**Results table: Fermi velocity, maximum zone-centre phonon frequency without LO shift and mean nearest-neighbour distance of crystals of space group P6/mmm**

Calculated with r2SCAN in VASP, the Fermi velocity, maximum zone-centre phonon frequency without LO shift and mean nearest-neighbour distance of 6 crystals of space group P6/mmm are collected in the table below.

| crystal | mean Fermi velocity (×10⁵ m/s) | max. phonon at Γ, no LO shift (cm⁻¹) | mean nearest-neighbour distance (Å) |
|---|---|---|---|
| VAl2 | 2.42 | 414 | 2.56 |
| LaAg2 | 4.57 | 153 | 2.96 |
| VB2 | 5.10 | 939 | 1.91 |
| YAg2 | 5.43 | 165 | 2.89 |
| LuB2 | 7.24 | 685 | 2.12 |
| SrAu2 | 8.48 | 121 | 2.95 |

At the top of the mean nearest-neighbour distance range sits LaAg2 with 2.96 Å. At the bottom is VB2 with 1.91 Å. Maximum zone-centre phonon frequency without LO shift and mean nearest-neighbour distance tend to move in opposite directions here, with some exceptions. Compare LaAg2 with SrAu2. The maximum zone-centre phonon frequency without LO shift of LaAg2 is higher (153 cm⁻¹ against 121 cm⁻¹), yet its mean nearest-neighbour distance (2.96 Å) is larger than that of SrAu2 (2.95 Å).